## Table: birefringence, formation energy, refractive index and mean nearest-neighbour distance of crystals of two elements

This entry records the birefringence, formation energy, refractive index and mean nearest-neighbour distance of 6 crystals of two elements. The values came from PBE+D3(BJ) calculations run in VASP 6.6.1.

\begin{tabular}{lrrrrr}
\hline
crystal & structure & birefringence, extraordinary less ordinary index & formation energy (eV/atom) & long-wavelength refractive index & mean nearest-neighbour distance (Å) \\
\hline
BiI3 & R-3 & -0.256 & -0.787 & 2.61 & 3.089 \\
YI3 & R-3 & -0.116 & -1.757 & 2.14 & 3.018 \\
NaI & I4\_1/amd & -0.001 & -1.382 & 1.84 & 3.092 \\
ScI3 & P-31m & -0.229 & -1.588 & 2.37 & 2.876 \\
ZnSe & zinc blende & 0.000 & -0.655 & 2.69 & 2.452 \\
LiCl & rock salt & 0.000 & -1.974 & 1.74 & 2.518 \\
\hline
\end{tabular}

At the top of the range for formation energy stood ZnSe with -0.655 eV/atom, and at the bottom stood LiCl with -1.974 eV/atom. A higher formation energy tended to go with a higher refractive index in this table. Against this tendency, the refractive index of NaI (1.84) was lower than that of YI3 (2.14), even though NaI had the higher formation energy (-1.382 eV/atom against -1.757 eV/atom).